The following table gives the maximum zone-centre phonon frequency without LO shift, mean nearest-neighbour distance and minimum optical phonon frequency of 11 crystals of three elements, as calculated with GFN1-xTB in tblite.

\begin{tabular}{lrrrr}
\hline
crystal & structure & max. phonon at Γ, no LO shift (cm⁻¹) & mean nearest-neighbour distance (Å) & min. optical phonon at Γ (cm⁻¹) \\
\hline
In7As3P4 & Cm & 343 & 2.59 & 27 \\
Al3InP4 & P-43m & 360 & 2.43 & 78 \\
Al6As5P & P3m1 & 420 & 2.40 & 37 \\
Al5As4P & R3m & 418 & 2.40 & 39 \\
Al8AsP7 & Pmm2 & 419 & 2.40 & 69 \\
Al4As3P & P-43m & 386 & 2.39 & 66 \\
Al5As2P3 & Imm2 & 417 & 2.39 & 62 \\
Be4Se3S & P-43m & 637 & 2.17 & 167 \\
TiGa3N4 & Pm-3m & 416 & 2.15 & -184 \\
ZrTi7N8 & C2/m & 491 & 2.05 & 123 \\
Si4SnC5 & P3m1 & 864 & 1.93 & 88 \\
\hline
\end{tabular}

Crystals with a higher maximum zone-centre phonon frequency without LO shift generally had a smaller mean nearest-neighbour distance. An exception to this tendency was Al6As5P: its maximum zone-centre phonon frequency without LO shift was higher than that of TiGa3N4 (420 cm⁻¹ against 416 cm⁻¹), yet its mean nearest-neighbour distance was larger (2.40 Å against 2.15 Å).

Another exception involved Al5As4P and Al4As3P. Although Al5As4P had the higher maximum zone-centre phonon frequency without LO shift, at 418 cm⁻¹ against 386 cm⁻¹ for Al4As3P, its mean nearest-neighbour distance of 2.40 Å was larger than the 2.39 Å found for Al4As3P. Among these crystals, Si4SnC5 had the smallest mean nearest-neighbour distance (1.93 Å) and In7As3P4 the largest (2.59 Å).

Imaginary phonon frequencies were recorded in the table as negative values, and they indicated that the structure could not be stable in this form.